# Table of lattice parameter a and minimum optical phonon frequency for crystals with the Heusler structure

I used UPET 0.3.1 with PET-OMAD-S to calculate the lattice parameter a and minimum optical phonon frequency for 14 crystals with the Heusler structure. The table gives the values I obtained.

<table>
<tr><th>crystal</th><th>a (Å)</th><th>min. optical phonon at Γ (cm⁻¹)</th></tr>
<tr><td>NaSrHg2</td><td>7.60</td><td>45</td></tr>
<tr><td>SrCdHg2</td><td>7.36</td><td>60</td></tr>
<tr><td>ScInSn2</td><td>7.33</td><td>65</td></tr>
<tr><td>HfGaAu2</td><td>6.54</td><td>86</td></tr>
<tr><td>Ta2ZnMo</td><td>6.36</td><td>104</td></tr>
<tr><td>Li2MgPb</td><td>6.74</td><td>117</td></tr>
<tr><td>ScInCu2</td><td>6.32</td><td>119</td></tr>
<tr><td>ZrInCu2</td><td>6.34</td><td>131</td></tr>
<tr><td>LiZnCu2</td><td>5.78</td><td>131</td></tr>
<tr><td>LiPd2Ge</td><td>5.98</td><td>133</td></tr>
<tr><td>TaNbRu2</td><td>6.28</td><td>133</td></tr>
<tr><td>HfZnCu2</td><td>6.09</td><td>141</td></tr>
<tr><td>LiAl2Cu</td><td>5.98</td><td>180</td></tr>
<tr><td>V2RuW</td><td>6.02</td><td>209</td></tr>
</table>

Crystals with a larger lattice parameter a mostly have a lower minimum optical phonon frequency, though this is a tendency and not a strict rule. An example that breaks the pattern is HfZnCu2 compared with LiZnCu2. Its lattice parameter a (6.09 Å) is larger than that of LiZnCu2 (5.78 Å), and still its minimum optical phonon frequency (141 cm⁻¹) is higher than the 131 cm⁻¹ of LiZnCu2. I split the table into the 5 crystals that contain copper and the rest. The first group has a mean lattice parameter a of 6.10 Å, the second one of 6.69 Å. I found the largest lattice parameter a for NaSrHg2, at 7.60 Å, while the smallest belongs to LiZnCu2, at 5.78 Å. Although the lattice parameter a of HfZnCu2 (6.09 Å) hardly differs from that of V2RuW (6.02 Å), the minimum optical phonon frequency is 141 cm⁻¹ in one case and 209 cm⁻¹ in the other.